### Basal-plane Drude plasma energy and basal-plane product of resistivity and mean free path of crystals of space group R-3m

This update covers 6 crystals of space group R-3m, with the basal-plane Drude plasma energy and basal-plane product of resistivity and mean free path of each calculated with PBE in Quantum ESPRESSO.

| crystal | basal-plane Drude plasma energy (eV) | basal-plane product of resistivity and mean free path (×10⁻¹⁶ Ω m²) |
|---|---|---|
| Ba2N | 2.5 | 25.3 |
| Sr2N | 3.0 | 26.1 |
| Ca2N | 3.2 | 22.5 |
| Zr2CN | 6.5 | 10.4 |
| NiPd | 6.5 | 5.3 |
| In2Ag | 9.0 | 7.9 |

Where the basal-plane Drude plasma energy is higher, the basal-plane product of resistivity and mean free path is usually smaller. Compare Sr2N with Ba2N. The basal-plane Drude plasma energy is higher for Sr2N (3.0 eV against 2.5 eV), but the basal-plane product of resistivity and mean free path of Sr2N is larger (26.1 ×10⁻¹⁶ Ω m² against 25.3 ×10⁻¹⁶ Ω m²). The basal-plane product of resistivity and mean free path ranges from 5.3 ×10⁻¹⁶ Ω m² for NiPd up to 26.1 ×10⁻¹⁶ Ω m² for Sr2N.